### Calculated substitution energy and maximum gap near the Fermi level of cadmium-doped crystals

I used VASP 6.6.1 with r2SCAN to calculate the substitution energy and maximum gap near the Fermi level of 10 cadmium-doped crystals. The table collects the results.

```
crystal      crystal structure                      defect  substitution energy (eV)  max. gap near the Fermi level (eV)
ZnCu2GeTe4               I-42m  Cd-doped, cell of 32 atoms                    −0.103                                0.33
In4CuAg3Te8                P-4  Cd-doped, cell of 32 atoms                     0.404                                0.53
Cu2AgPS4                 I-42m  Cd-doped, cell of 32 atoms                     1.220                                1.37
Al4Ga3P7                   R3m  Cd-doped, cell of 42 atoms                     1.742                                1.54
AlInP2                   I-42d  Cd-doped, cell of 32 atoms                     1.382                                1.99
AlGa5N6                   P3m1  Cd-doped, cell of 48 atoms                     4.156                                2.16
In2Si2O7                 Fd-3m  Cd-doped, cell of 44 atoms                     2.676                                2.68
ScGaO3                      Cm  Cd-doped, cell of 30 atoms                     7.878                                3.21
ZrO2                    P2_1/c  Cd-doped, cell of 24 atoms                    11.511                                3.73
Si3N4                   P6_3/m  Cd-doped, cell of 42 atoms                     8.759                                4.22
```

The substitution energy of Cd-doped ZrO2, 11.511 eV, is the highest in the table, and that of Cd-doped ZnCu2GeTe4, −0.103 eV, is the lowest. The maximum gap near the Fermi level tends to grow with the substitution energy, with some exceptions. One deviation concerns Cd-doped Al4Ga3P7 and Cd-doped AlInP2: with 1.742 eV against 1.382 eV, Cd-doped Al4Ga3P7 has the higher substitution energy, yet its maximum gap near the Fermi level, 1.54 eV, is smaller than the 1.99 eV of Cd-doped AlInP2. For the crystals that contain copper, 3 in all, the substitution energy averages 0.507 eV, while the others average 5.443 eV. I consider only neutral defects, with energies given for atoms exchanged with the pure elements.